For 7 crystals of two elements, the table gives minimum direct gap and effective electron mass as calculated with mBJ in VASP. All structures had first been relaxed, using r2SCAN. Mean atomic masses are taken from the formulas, not from the calculations.

```
crystal  structure  minimum direct gap (eV)  electron mass (mₑ)  mean atomic mass (u)
KN3           R-3m                      6.0                1.83                 20.28
Ta2O5         Pbam                      4.3                0.83                 63.13
In2O3         Ia-3                      3.1                0.30                 55.53
SnO2        P6_222                      4.4                0.47                 50.24
WO3           Cmcm                      2.5                0.49                 57.96
ZnS         P6_3mc                      3.8                0.27                 48.72
CaCl2         Pnnm                      6.7                1.13                 36.99
```

In most cases, the crystals with the larger minimum direct gap have the lower mean atomic mass. Exceptions exist. For Ta2O5, the minimum direct gap is 4.3 eV and the mean atomic mass 63.13 u, for In2O3 they are 3.1 eV and 55.53 u, so the minimum direct gap of Ta2O5 is larger while its mean atomic mass is higher. For the 4 crystals that contain oxygen, the mean minimum direct gap is 3.6 eV. For the rest it is 5.5 eV.